### Heat capacity at 300 K and Young's modulus for crystals that contain titanium

For 10 crystals that contain titanium I ran PET-OMAD-S calculations in UPET 0.3.1. The table shows the resulting heat capacity at 300 K and Young's modulus.

| crystal | isobaric heat capacity at 300 K (J/(K·mol of atoms)) | Young's modulus (GPa) |
|---|---|---|
| TiInCu2 (Heusler) | 24 | 117.4 |
| TiPtSn (half-Heusler) | 24 | 146.2 |
| Ti3Ru4Si (Im-3m) | 23 | 324.8 |
| Zr2TiN3 (I4/mmm) | 20 | 346.9 |
| Hf2TiN3 (I4/mmm) | 19 | 392.9 |
| HfTiN2 (P4/mmm) | 19 | 399.2 |
| Hf3TiC4 (Pm-3m) | 19 | 387.5 |
| TiN (zinc blende) | 18 | 192.2 |
| ScTi3N4 (Pm-3m) | 18 | 434.5 |
| Ti2AlB6 (R-3m) | 15 | 472.8 |

As a rough trend, the entries with a higher heat capacity at 300 K have a lower Young's modulus. It doesn't hold for every pair. For Hf2TiN3 I get a heat capacity at 300 K of 19 J/(K·mol of atoms) and a Young's modulus of 392.9 GPa, for TiN a heat capacity at 300 K of 18 J/(K·mol of atoms) and a Young's modulus of 192.2 GPa, so Hf2TiN3 has the higher heat capacity at 300 K but its Young's modulus is higher. I get the highest Young's modulus for Ti2AlB6, 472.8 GPa, and the lowest Young's modulus for TiInCu2, 117.4 GPa.